Density and lattice parameter a of crystals of space group Pa-3 that contain selenium

We calculated the density and lattice parameter a of 12 crystals of space group Pa-3 that contain selenium with PET-OMat-S, using UPET, and collected the results in the table. The mean atomic mass is not a calculated result. It follows directly from the formula.

```
crystal,density (g/cm³),a (Å),mean atomic mass (u)
OsSe2,10.61,6.02,116
SnSe2,5.85,6.80,92
CdSe2,5.80,6.76,90
PdSe2,7.09,6.28,88
RuSe2,7.98,6.00,86
ZnSe2,5.71,6.38,74
CuSe2,6.32,6.15,74
CoSe2,7.15,5.86,72
NiSe2,6.85,5.95,72
FeSe2,7.41,5.76,71
MnSe2,7.18,5.82,71
MgSe2,4.37,6.52,61
```

The largest lattice parameter a in the table belongs to SnSe2 (6.80 Å), the smallest to FeSe2 (5.76 Å). Where the lattice parameter a is larger, the density is usually lower.

An exception is OsSe2: its lattice parameter a is larger than that of CoSe2 (6.02 Å against 5.86 Å), yet its density is higher (10.61 g/cm³ against 7.15 g/cm³). For OsSe2 the lattice parameter a is 6.02 Å and the density 10.61 g/cm³. For RuSe2 these are 6.00 Å and 7.98 g/cm³: nearly the same lattice parameter a, clearly different density.